Crystals that contain indium compared by density and volume per atom

For 11 crystals that contain indium, the density and volume per atom shown below come from calculations with PBE, run in VASP 6.6.1. Of all the numbers in the table, only the mean atomic mass is fixed by the formula instead of calculated.

```
crystal,structure,density (g/cm³),mean atomic mass (u),volume per atom (Å³)
InTlGeI3Cl3,R3m,4.4,98,36.900
In3Sb2As,Cc,5.4,110,34.101
GaInBiAs,Pmm2,6.2,117,31.466
AlIn2BSb4,Pm,5.2,94,29.996
Al3InSb3As,R3m,4.4,79,29.872
AlInSbP,P3m1,4.4,74,27.953
CuInS2,I-42d,4.6,61,21.851
In2BAs2N,P3m1,5.7,67,19.621
TaInO4,Cmcm,6.4,60,15.477
In2O3,R3m,6.6,56,13.981
AlGa3In4O12,R3,6.4,44,11.457
```

Looking at volume per atom alone, InTlGeI3Cl3 leads with 36.900 Å³, and AlGa3In4O12 trails with 11.457 Å³. By and large, the higher the mean atomic mass, the larger the volume per atom. GaInBiAs and InTlGeI3Cl3 go against this tendency. GaInBiAs has the higher mean atomic mass (117 u against 98 u), yet its volume per atom is smaller than that of InTlGeI3Cl3: 31.466 Å³ compared with 36.900 Å³.

One known tendency of PBE is to give slightly larger volumes than measured, and hence slightly low densities.